# Calculated minimum direct gaps of crystals that contain fluorine

For 12 crystals that contain fluorine we list here the minimum direct gaps, which were obtained from calculations with GLLB-SC, carried out in GPAW. Before these calculations were made, the structures had been relaxed with a different method, PBEsol. Unlike the other columns, the mean atomic mass requires no calculation of this kind, since it is fixed by the formula alone.

```
crystal            mean atomic mass (u)  minimum direct gap (eV)
CaF2 (Pnma)                       26.02                   13.446
SrCaF4 (R-3m)                     33.95                   12.965
SrF2 (Pnma)                       41.87                   12.946
Ca2ZnF6 (Immm)                    28.84                    9.383
CsNbF6 (R-3)                      42.48                    9.159
KSrCO3F (P-6m2)                   29.39                    8.822
SrBrF (P6_3/mmc)                  62.17                    8.699
BaSrI2F2 (P2_1/m)                 86.12                    7.410
ZnF2 (rutile)                     34.46                    6.692
ZnCd3F8 (Cmmm)                    46.22                    5.873
Ti4Pb2O9F2 (C2/m)                 46.34                    4.420
IrF3 (R-3c)                       62.30                    2.402
```

Of the crystals listed, CaF2 has the largest minimum direct gap, 13.446 eV, and IrF3 the smallest, at 2.402 eV. Comparing the mean atomic mass with the minimum direct gap, one finds that a higher mean atomic mass goes with a smaller minimum direct gap in most of the table.

The tendency does not hold everywhere. Compared with KSrCO3F, SrF2 has the higher mean atomic mass (41.87 u against 29.39 u) but a minimum direct gap that is larger, 12.946 eV against 8.822 eV. A similar mean atomic mass does not imply a similar minimum direct gap, as SrBrF and IrF3 show: their mean atomic masses of 62.17 u and 62.30 u nearly coincide, while their minimum direct gaps are 8.699 eV and 2.402 eV. A calculation of this kind cannot decide whether a crystal can be made, and some of the crystals here exist only on paper.